### Computed density of states near the Fermi level and defect formation energy across point defects in crystals that contain tantalum

Here we present density of states near the Fermi level and defect formation energy for 10 point defects in crystals that contain tantalum, all calculated with PBEsol in GPAW 26.7.0.

| crystal | crystal structure | defect | DOS within 0.4 eV of the Fermi level (states/eV per atom) | defect formation energy (eV) |
|---|---|---|---|---|
| TiTaNbC3 | P3m1 | Ta vacancy, cell of 23 atoms | 0.3 | 6.0 |
| HfTa2C3 | P-3m1 | Ta vacancy (site 1 of 3), cell of 47 atoms | 0.3 | 6.0 |
| Ta2Si3C5 | R3m | Si vacancy (site 1 of 3), cell of 39 atoms | 0.3 | 4.6 |
| TaNbC | P3m1 | C vacancy, cell of 26 atoms | 0.5 | 3.0 |
| TaCo2Rh | P4/mmm | Rh vacancy, cell of 31 atoms | 1.0 | 2.9 |
| HfTaC2 | R-3m | C vacancy, cell of 27 atoms | 0.3 | 0.9 |
| TaWMo2P4 | Amm2 | W-on-Mo antisite (site 1 of 2), cell of 24 atoms | 0.4 | 0.4 |
| Ti2TaNbAl12 | Pmmm | Ta-on-Ti antisite, cell of 32 atoms | 0.3 | 0.3 |
| TaNbN2 | P-6 | Ta-on-Nb antisite (site 3 of 3), cell of 36 atoms | 0.1 | 0.0 |
| TaWMo2N4 | P3m1 | Mo-on-W antisite, cell of 32 atoms | 0.7 | -0.2 |

For the 5 crystals that contain carbon, the defect formation energy averages 4.1 eV. The other crystals average 0.7 eV. No clear trend links the density of states near the Fermi level to the defect formation energy within this table. All defects are treated as neutral, with energies given for exchange of atoms with the pure elements.